# Calculated density and volume per atom for crystals of space group C2/m that contain chlorine

Below you'll find density and volume per atom of 10 crystals of space group C2/m that contain chlorine, as calculated with SevenNet-0+D3(BJ) in SevenNet. Mean atomic mass in the table comes from the formula, not from the calculations.

| crystal | density (g/cm³) | volume per atom (Å³) | mean atomic mass (u) |
|---|---|---|---|
| MgCdCl4 | 3.2 | 23.87 | 46 |
| MgZnCl4 | 2.9 | 21.93 | 39 |
| Ti2Cd2P3Cl3 | 4.5 | 19.25 | 52 |
| CaCdCl4 | 3.1 | 25.95 | 49 |
| Rb2K3Cl5 | 2.7 | 28.20 | 47 |
| K2BrCl | 2.4 | 32.86 | 48 |
| Mg2ZnCl6 | 2.7 | 22.09 | 36 |
| CuCl2 | 3.5 | 21.48 | 45 |
| Zr2Cd2P3Cl3 | 4.7 | 21.65 | 61 |
| NbS2Cl2 | 3.8 | 19.94 | 46 |

Of all entries, Zr2Cd2P3Cl3 shows the highest density, 4.7 g/cm³, and K2BrCl the lowest, 2.4 g/cm³. Crystals with a higher density mostly have a smaller volume per atom, though not in every case. Compare MgCdCl4 with MgZnCl4: MgCdCl4 has the higher density, 3.2 g/cm³ against 2.9 g/cm³, while its volume per atom of 23.87 Å³ is larger than the 21.93 Å³ of MgZnCl4. Although MgCdCl4 has the larger volume per atom, it is still denser than MgZnCl4, because its atoms are heavier on average: 46 u against 39 u. Density is mean atomic mass over volume per atom, so the heavier atoms more than make up for the extra space. Splitting the table, the 4 crystals that contain cadmium average 3.9 g/cm³ in density, and the others 3.0 g/cm³.